**Crystals that contain silicon: Debye temperature, Poisson's ratio, bulk modulus and Young's modulus**

We begin with a table of 15 crystals that contain silicon and their Debye temperature, Poisson's ratio, bulk modulus and Young's modulus. The values come from calculations with SevenNet-0, carried out in SevenNet.

| crystal | structure | elastic Debye temperature (K) | Poisson's ratio | bulk modulus (GPa) | Young's modulus (GPa) |
|---|---|---|---|---|---|
| Hf2SiSnO8 | Pmmm | 518 | 0.3165 | 223.4 | 245.94 |
| Si3Ge2SnN8 | Pm | 570 | 0.3277 | 177.2 | 183.14 |
| W3Mo2Si10 | C2/m | 377 | 0.3725 | 214.8 | 164.30 |
| Co3W3Si2Ge | P-6 | 312 | 0.3937 | 251.0 | 160.12 |
| Co3Pd3Si2Ge | P-6 | 340 | 0.3749 | 184.3 | 138.27 |
| LaLuSi2O7 | C2 | 427 | 0.3271 | 127.4 | 132.18 |
| HfNiSi | half-Heusler | 296 | 0.3654 | 152.2 | 122.99 |
| TiSiN2O | Cc | 524 | 0.3361 | 109.3 | 107.50 |
| Hf3Pt2Si3 | Cmcm | 224 | 0.3970 | 163.0 | 100.79 |
| TaSi5Ge3C3 | Cm | 351 | 0.3552 | 109.9 | 95.42 |
| Cu4SiGeO8 | I-4m2 | 393 | 0.2983 | 76.6 | 92.67 |
| NdSiO | R-3m | 312 | 0.2994 | 74.0 | 89.10 |
| Th2SiGeTe2 | P4/mmm | 207 | 0.3243 | 72.8 | 76.68 |
| Co2Ni2RuSi10 | I4mm | 260 | 0.4465 | 151.7 | 48.72 |
| Si2Sn3 | Cm | 204 | 0.3547 | 51.1 | 44.59 |

There is a tendency in the table for the Debye temperature to be higher where the Young's modulus is higher. Co3W3Si2Ge and Cu4SiGeO8 are one example that goes against this tendency. Co3W3Si2Ge has the higher Young's modulus (160.12 GPa against 92.67 GPa), but its Debye temperature is lower: 312 K against 393 K. The tendency does not hold for W3Mo2Si10 and TiSiN2O either. Of the two, W3Mo2Si10 has the higher Young's modulus, 164.30 GPa against 107.50 GPa for TiSiN2O, while its Debye temperature, 377 K, is lower than the 524 K found for TiSiN2O. The Debye temperature of Si3Ge2SnN8, 570 K, is the highest in the table, while that of Si2Sn3, 204 K, is the lowest. Among the crystals, 5 contain oxygen. Their mean Debye temperature is 435 K, against 314 K for the other crystals.